The table below lists the density and mean nearest-neighbour distance of 15 crystals of four elements, calculated with MACE-MPA-0 in MACE. The mean atomic mass follows from the formula alone and is not computed.

| crystal | structure | density (g/cm³) | mean nearest-neighbour distance (Å) | mean atomic mass (u) |
|---|---|---|---|---|
| NaAgH2O2 | Pm | 3.841 | 1.472 | 27 |
| Zr2HfTiS8 | C222 | 3.998 | 2.474 | 55 |
| Al3Ga2InAs6 | Pm | 4.445 | 2.488 | 65 |
| CuAg2AsS4 | I-42m | 4.631 | 2.342 | 60 |
| CdSi2SnO7 | C2 | 4.875 | 1.733 | 36 |
| YSc4GaN6 | P2/c | 4.944 | 2.222 | 35 |
| Ti2GaAgO6 | P4/mmm | 5.315 | 2.074 | 37 |
| Ba2ZnCuO4 | P4/mmm | 5.364 | 2.091 | 58 |
| CaCdCo4O8 | F-43m | 5.482 | 1.995 | 37 |
| Zr2TiNbO8 | P-4m2 | 5.586 | 2.028 | 38 |
| La2ScAl3O9 | Cmmm | 5.713 | 2.013 | 37 |
| NaHf2BiO6 | Fm-3m | 8.217 | 2.223 | 68 |
| TaInPb2O6 | I4/m | 9.455 | 2.153 | 81 |
| CrRuWN3 | P3m1 | 10.703 | 2.055 | 63 |
| HfTaSiC | P4/mmm | 11.197 | 2.436 | 100 |

Crystals with a larger mean nearest-neighbour distance tend to have a higher mean atomic mass as well. Compare Zr2HfTiS8 and TaInPb2O6: the mean nearest-neighbour distance is 2.474 Å for Zr2HfTiS8 and 2.153 Å for TaInPb2O6, so Zr2HfTiS8 has the larger mean nearest-neighbour distance. Its mean atomic mass, however, is lower: 55 u against 81 u. At one end of the mean nearest-neighbour distance range stands Al3Ga2InAs6 with 2.488 Å. At the other end stands NaAgH2O2 with 1.472 Å. With mean nearest-neighbour distance values of 2.222 Å and 2.223 Å, YSc4GaN6 and NaHf2BiO6 are almost equal in this respect. Their mean atomic masses, 35 u and 68 u, differ clearly.